**The density and volume per atom of crystals of space group I4_1/a that contain oxygen, calculated**

Calculated values of density and volume per atom follow for 16 crystals of space group I4_1/a that contain oxygen. Method: r2SCAN. Program: VASP. Mean atomic mass is not a calculated result. It follows from the formula.

```
crystal  density (g/cm³)  mean atomic mass (u)  volume per atom (Å³)
CaAu2O4            9.046                  71.1                 13.06
BaWO4              6.323                  64.2                 16.86
BiAsO4             7.621                  58.0                 12.63
BiVO4              7.037                  54.0                 12.74
LaNbO4             5.798                  49.3                 14.12
CaWO4              6.089                  48.0                 13.09
ZrSnO4             6.601                  45.7                 11.49
HfSiO4             7.782                  45.1                  9.62
GeSnO4             6.801                  42.6                 10.39
NbO2               5.905                  41.6                 11.71
SrMoO4             4.671                  41.3                 14.67
TiNbO4             5.530                  34.1                 10.25
CaMn2O4            4.309                  30.6                 11.78
ZrSiO4             5.143                  30.6                  9.86
MgNi2O4            4.947                  29.4                  9.86
CaSO4              3.311                  22.7                 11.38
```

Crystals with a higher density mostly have a higher mean atomic mass as well. One exception: HfSiO4 has a higher density than BaWO4, 7.782 g/cm³ against 6.323 g/cm³, but a lower mean atomic mass, 45.1 u against 64.2 u. Why is BaWO4 less dense than HfSiO4 when its atoms are heavier? They take up more room, at 16.86 Å³ per atom against 9.62 Å³. Density is mean atomic mass over volume per atom, and here the volume wins. Likewise for GeSnO4 and LaNbO4. The density of GeSnO4 is higher (6.801 g/cm³ against 5.798 g/cm³), but its mean atomic mass is lower (42.6 u against 49.3 u). Volume per atom explains it. For LaNbO4 it is 14.12 Å³, for GeSnO4 only 10.39 Å³. Since density is mean atomic mass divided by this volume, LaNbO4 ends up less dense even with its heavier atoms. The lowest density is that of CaSO4, 3.311 g/cm³. The highest is that of CaAu2O4, 9.046 g/cm³.